# Formation energy and minimum optical phonon frequency of crystals that contain oxygen

Below are formation energy and minimum optical phonon frequency of 12 crystals that contain oxygen. They come from SevenNet-0 calculations run in SevenNet.

| crystal | formation energy (eV/atom) | min. optical phonon at Γ (cm⁻¹) |
|---|---|---|
| TiO2 (P4_2/mnm) | -3.06 | -84.83 |
| LiZr2BiO6 (R3) | -2.60 | 113.38 |
| LiNbO3 (R-3c) | -2.48 | -206.95 |
| ScAlIn2O6 (R3) | -2.40 | 133.82 |
| Zr2GeSnO8 (Pmm2) | -2.34 | -156.85 |
| AlInO3 (P6_3/mmc) | -2.31 | 87.67 |
| RbZn2BBr2O3 (R32) | -1.82 | 31.88 |
| Zn2AlIn3O8 (R-3m) | -1.77 | 71.51 |
| Nb2IrRuO8 (Cmmm) | -1.75 | -65.14 |
| ZnGa4CdO8 (C2/m) | -1.64 | 66.98 |
| Li4HgGeO4 (C2/m) | -1.36 | -96.01 |
| ZnPdO2 (Pmna) | -0.86 | -54.00 |

The highest minimum optical phonon frequency belongs to ScAlIn2O6. The lowest belongs to LiNbO3. Knowing the minimum optical phonon frequency of a crystal here says little about its formation energy. The mean minimum optical phonon frequency is 97.67 cm⁻¹ among the 3 crystals that contain indium. It is -50.17 cm⁻¹ among the others. Imaginary phonon frequencies appear in the table with a negative sign. Where they occur, the structure is not stable in its present form.